# Calculated maximum atomic spin moment and gap between filled and empty levels of phosphorus-doped crystals that contain oxygen

We calculated the maximum atomic spin moment and gap between filled and empty levels of 7 phosphorus-doped crystals that contain oxygen with PBEsol as implemented in GPAW, and the values are collected in the table.

```
crystal    crystal structure                                                            defect  max. spin moment of an atom (μB)  gap between filled and empty levels (eV)
Na3SbO3                I-43m                                         P-doped, cell of 28 atoms                               0.2                                     0.172
MgZn2CdO4                 Pm                                         P-doped, cell of 32 atoms                               0.2                                     0.039
ZrO2                P4_2/nmc                                         P-doped, cell of 24 atoms                               0.2                                     0.199
MgTa2O6               Pmn2_1                                         P-doped, cell of 36 atoms                               0.2                                     0.301
GeO2                P4_2/mnm  P-doped, −2% biaxial strain in the (001) plane, cell of 24 atoms                               0.3                                     0.267
HfSiSn2O8               Cmmm                                         P-doped, cell of 24 atoms                               0.3                                     0.565
SnSiO4                  P2_1                                         P-doped, cell of 24 atoms                               0.3                                     1.054
```

A tendency was seen for the gap between filled and empty levels to be larger in crystals with a larger maximum atomic spin moment. The trend was broken by P-doped GeO2 and P-doped MgTa2O6: although the maximum atomic spin moment was larger for P-doped GeO2 (0.3 μB) than for P-doped MgTa2O6 (0.2 μB), the gap between filled and empty levels of P-doped GeO2 was smaller, at 0.267 eV against 0.301 eV.